### Computed Fermi velocity and volume per atom for crystals that contain tantalum

Using GPAW, LDA calculations were carried out for 9 crystals that contain tantalum. The table holds their calculated Fermi velocity and volume per atom.

```
crystal   structure  mean Fermi velocity (×10⁵ m/s)  volume per atom (Å³)
HfTaN2        P-6m2                           5.058                10.623
TaSiC2         Pmm2                           4.353                11.204
HfTaC2         R-3m                           7.535                11.292
HfTaC           R3m                           4.199                14.396
TaAgIrMo       Pmm2                           3.662                15.196
TaMo         P4/nmm                           7.343                15.971
TaAl         P4/mmm                           6.089                15.991
TaAl           R-3m                           5.019                16.487
TiTa           Cmmm                           3.695                16.494
```

The Fermi velocity and the volume per atom showed no evident connection across these crystals.

LDA tends to give slightly too small volumes. The resulting densities are correspondingly slightly too high.